## Tabulated densities of states near the Fermi level for crystals that contain aluminium

The following table gives the calculated densities of states near the Fermi level of 8 crystals that contain aluminium. The calculations were carried out with rSCAN in GPAW. Relaxation of the crystal structures had been carried out with r2SCAN before the present calculations were made. Unlike the other quantities, the mean atomic mass follows from the formula and is not a calculated result.

```
crystal              mean atomic mass (u)  DOS within 0.2 eV of the Fermi level (states/eV per atom)
AlCu2Pt (R3m)                          87                                                      0.232
NbAlRu2 (P4/mmm)                       81                                                      0.306
Al4CuPt (I422)                         61                                                      0.360
NbAl6Mo (Cmmm)                         44                                                      0.365
Al3AsSe3 (R3m)                         56                                                      0.510
LuAl2 (cubic Laves)                    76                                                      0.555
Sc3AlCu2 (P4/mmm)                      48                                                      0.602
TiAl4Cu (I4/mmm)                       37                                                      0.816
```

Of all entries, the density of states near the Fermi level of TiAl4Cu is the highest, with 0.816 states/eV per atom. The density of states near the Fermi level of AlCu2Pt is the lowest, with 0.232 states/eV per atom. The mean atomic mass and the density of states near the Fermi level are broadly related in the opposite sense, a higher mean atomic mass usually going with a lower density of states near the Fermi level. An exception is provided by LuAl2 and NbAl6Mo. The mean atomic mass is higher for LuAl2, at 76 u compared with 44 u, yet the density of states near the Fermi level of LuAl2 is higher, at 0.555 states/eV per atom compared with 0.365 states/eV per atom.